## A table of mean nearest-neighbour distance, ionisation energy, effective electron mass and effective hole mass for sheets that contain bismuth

Listed below are 7 sheets that contain bismuth with their mean nearest-neighbour distance, ionisation energy, effective electron mass and effective hole mass, each worked out in the unnamed code with PBEsol.

| crystal | mean nearest-neighbour distance (Å) | ionisation energy (eV) | electron mass (mₑ) | hole mass (mₑ) |
|---|---|---|---|---|
| Bi5SbSe9 | 2.860 | 5.7 | 0.11 | 0.73 |
| Bi4Sb2Te9 | 3.036 | 5.2 | 0.09 | 0.49 |
| Bi4Sb2TeS8 | 2.717 | 5.9 | 0.14 | 0.44 |
| Pb3BiSb5Te12 | 3.064 | 5.1 | 0.09 | 0.28 |
| Bi4Sb2Te7S2 | 2.905 | 5.3 | 0.11 | 0.26 |
| Pb3Bi5SbTe12 | 3.092 | 5.3 | 0.09 | 0.25 |
| PbBi2Te4 | 3.111 | 5.4 | 0.09 | 0.25 |

If you sort the crystals by effective electron mass, the ionisation energy generally climbs along with it, if not at every single step. Not every crystal fits, though. Bi4Sb2Te7S2 has a larger effective electron mass than PbBi2Te4 (0.11 mₑ against 0.09 mₑ), yet a lower ionisation energy (5.3 eV against 5.4 eV). If we split the table, the 3 crystals that contain lead come to a mean ionisation energy of 5.3 eV, against 5.5 eV for all others.